Below you'll find band gap and ionisation energy for 13 films that contain selenium. These are calculated values. I used VASP with rSCAN. I didn't relax the structures with the method used here. They had been relaxed with PBEsol beforehand.

\begin{tabular}{lrrrr}
\hline
crystal & crystal structure & film & band gap (eV) & ionisation energy (eV) \\
\hline
ZnCd3Se4(010) & Cm & 8.4 Å & 2.1 & 6.16 \\
CdHgSeS(11-20) & – & 8 Å, Se at the surface & 1.7 & 6.05 \\
ZnHgSeS(11-20) & P3m1 & 10.1 Å & 1.4 & 5.93 \\
CdSe(10-10) & wurtzite & 3.7 Å & 2.1 & 5.83 \\
Sc2SnSe2O3(001) & – & 10 Å, Se at the surface & 0.2 & 5.71 \\
Hg3Te2Se(100) & I-4m2 & 4.5 Å & 1.2 & 5.27 \\
Sb4Te3Se3(010) & C2/m & 8.3 Å & 1.0 & 5.10 \\
BiSbSe3(010) & Cc & 14.9 Å & 0.9 & 5.02 \\
Ge2SnSe3(11-20) & P3m1 & 8.0 Å & 0.9 & 4.95 \\
Pb5Te2Se3(110) & C2/m & 8.3 Å & 1.2 & 4.88 \\
Ge2SnTe2Se(11-20) & P3m1 & 4.2 Å & 0.8 & 4.78 \\
Sn2PbTe2Se(11-20) & P3m1 & 8.8 Å & 0.8 & 4.71 \\
GeSnSb2Te3Se2(010) & Cm & 5.9 Å & 0.8 & 4.55 \\
\hline
\end{tabular}

There is a rough trend. A higher ionisation energy mostly comes with a larger band gap. Compare Sc2SnSe2O3(001) with Pb5Te2Se3(110). Sc2SnSe2O3(001) has a higher ionisation energy (5.71 eV against 4.88 eV). Its band gap, though, is smaller: 0.2 eV against 1.2 eV. I split the table. The 3 crystals that contain cadmium average 6.01 eV in ionisation energy. The remaining ones average 5.09 eV. The highest ionisation energy in the table belongs to ZnCd3Se4(010) (6.16 eV). The lowest belongs to GeSnSb2Te3Se2(010) (4.55 eV).